Listed below are 10 crystals of four elements with their density, formation energy and mean nearest-neighbour distance, as calculated with PET-OMat-S in UPET. The mean atomic mass came from the formula alone and needed no calculation.

```json
[
  {"crystal": "FeCo3Ni3Pd5 (P31m)", "mean atomic mass (u)": 78.4, "density (g/cm³)": 10.00, "formation energy (eV/atom)": 0.049, "mean nearest-neighbour distance (Å)": 2.577},
  {"crystal": "TaNbRhRu5 (Pmm2)", "mean atomic mass (u)": 110.3, "density (g/cm³)": 12.37, "formation energy (eV/atom)": -0.212, "mean nearest-neighbour distance (Å)": 2.748},
  {"crystal": "Al4GaBAs6 (Cm)", "mean atomic mass (u)": 53.2, "density (g/cm³)": 4.03, "formation energy (eV/atom)": -0.283, "mean nearest-neighbour distance (Å)": 2.350},
  {"crystal": "CoNi2Cu4Ir (Pc)", "mean atomic mass (u)": 77.8, "density (g/cm³)": 10.90, "formation energy (eV/atom)": 0.045, "mean nearest-neighbour distance (Å)": 2.514},
  {"crystal": "MnCdSeS (R3m)", "mean atomic mass (u)": 69.6, "density (g/cm³)": 5.61, "formation energy (eV/atom)": -0.455, "mean nearest-neighbour distance (Å)": 2.686},
  {"crystal": "ZrHfV4H8 (I-4)", "mean atomic mass (u)": 34.4, "density (g/cm³)": 6.89, "formation energy (eV/atom)": -0.332, "mean nearest-neighbour distance (Å)": 1.835},
  {"crystal": "ZnFeCo4S8 (F-43m)", "mean atomic mass (u)": 43.8, "density (g/cm³)": 4.66, "formation energy (eV/atom)": -0.452, "mean nearest-neighbour distance (Å)": 2.264},
  {"crystal": "Si4GeSn2C5 (Cm)", "mean atomic mass (u)": 40.2, "density (g/cm³)": 4.85, "formation energy (eV/atom)": 0.299, "mean nearest-neighbour distance (Å)": 1.984},
  {"crystal": "Na2Li2SeS3 (P3m1)", "mean atomic mass (u)": 29.4, "density (g/cm³)": 2.38, "formation energy (eV/atom)": -0.860, "mean nearest-neighbour distance (Å)": 2.511},
  {"crystal": "KYTeS (R3m)", "mean atomic mass (u)": 71.9, "density (g/cm³)": 3.88, "formation energy (eV/atom)": -1.634, "mean nearest-neighbour distance (Å)": 2.996}
]
```

The largest mean nearest-neighbour distance was calculated for KYTeS, at 2.996 Å, and the smallest mean nearest-neighbour distance for ZrHfV4H8, at 1.835 Å. A higher mean atomic mass mostly went together with a larger mean nearest-neighbour distance. An exception was FeCo3Ni3Pd5: its mean atomic mass of 78.4 u was higher than the 71.9 u of KYTeS, yet its mean nearest-neighbour distance, 2.577 Å, was smaller than that of KYTeS, 2.996 Å. Another exception was found for CoNi2Cu4Ir and MnCdSeS. Although CoNi2Cu4Ir had the higher mean atomic mass, at 77.8 u compared with 69.6 u for MnCdSeS, its mean nearest-neighbour distance (2.514 Å) was smaller than that of MnCdSeS (2.686 Å).